The table below collects the volume per atom and density of 12 crystals that contain germanium, all of which were calculated at the MACE-MPA-0 level with MACE.

```
crystal              volume per atom (Å³)  density (g/cm³)
Si7Ge3C4 (Imm2)                     14.25            3.851
ZrSi4GeN8 (I-4)                     11.07            4.161
Zn4GeSn3O12 (Cm)                    17.23            4.251
ZrHf4GeO12 (I222)                   23.01            4.289
Si5GeSb8 (Pm)                       32.49            4.335
SnGeSiC (Pmm2)                      18.13            5.298
ZrNiSi2Ge2 (F222)                   15.65            6.215
Co2Pd2Si3Ge (Pm)                    13.54            7.473
Ta2Mo2Si5Ge3 (Amm2)                 14.57            8.662
HfMoGe2 (Immm)                      17.14           10.166
NiIrSiGe (Pmn2_1)                   14.16           10.309
Pt4SiGe (P-6)                       15.29           15.946
```

ZrSi4GeN8 has the smallest volume per atom in the table, 11.07 Å³, whereas that of Si5GeSb8, 32.49 Å³, is the largest. No consistent connection between the volume per atom and the density emerges from these data. The density of a crystal is the mean atomic mass divided by the volume per atom. With the mass in u and the volume in Å³, multiplying by 1.6605 gives the density in g/cm³. Although the volumes per atom of Si7Ge3C4 (14.25 Å³) and NiIrSiGe (14.16 Å³) are almost equal, their densities differ markedly, at 3.851 g/cm³ and 10.309 g/cm³.